# Point defects in crystals that contain arsenic and their calculated distance to the site's neighbours and change in volume per atom

For 12 point defects in crystals that contain arsenic, the distance to the site's neighbours and change in volume per atom were obtained from PET-MAD-S 1.6+D3(BJ) calculations carried out in UPET 0.3.1, and the results are compiled below.

```
crystal,crystal structure,defect,mean distance to neighbours (Å),change in volume (%)
Al2In2AsN3,Pm,8.33% O,1.82,0.59
AlGaIn2As2P2,Cm,"Sn-doped, cell of 32 atoms",2.54,0.19
In5SbAs4,Cm,20% Pb,2.76,4.06
Al3In2As5,Imm2,10% Ge,2.50,0.42
Al3GaSb3As,R3m,"Pb-doped, cell of 32 atoms",2.85,1.92
MgGeAs2,I-42d,"In-doped, cell of 32 atoms",2.60,1.17
Ga3AgAs2Se2,P-4m2,"Al-doped, cell of 32 atoms",2.43,-0.07
GaAs,zinc blende,"Si-doped, cell of 32 atoms",2.37,-0.29
Ga3AlAs4,P-4m2,"16.7% Sn, +1% biaxial strain in the (001) plane",2.60,2.37
Ga5As3P2,R3m,"N-doped, cell of 40 atoms",2.09,-2.50
In3AsP2,Pmm2,"Sb-doped, cell of 24 atoms",2.75,1.74
In6AsP5,Cm,"S-doped, cell of 24 atoms",2.64,0.37
```

The largest change in volume per atom is found for In5SbAs4 with 20% Pb (4.06 %), the smallest for N-doped Ga5As3P2 (-2.50 %). Crystals with a larger distance to the site's neighbours tend to show a larger change in volume per atom as well.

An exception is provided by Sn-doped AlGaIn2As2P2 and Al2In2AsN3 with 8.33% O: Sn-doped AlGaIn2As2P2 has the larger distance to the site's neighbours (2.54 Å against 1.82 Å), yet its change in volume per atom is smaller (0.19 % against 0.59 %). A further exception was found for Sb-doped In3AsP2 and Ga3AlAs4 with 16.7% Sn. The larger distance to the site's neighbours was obtained for Sb-doped In3AsP2 (2.75 Å against 2.60 Å), yet its change in volume per atom (1.74 %) is smaller than that of Ga3AlAs4 with 16.7% Sn (2.37 %).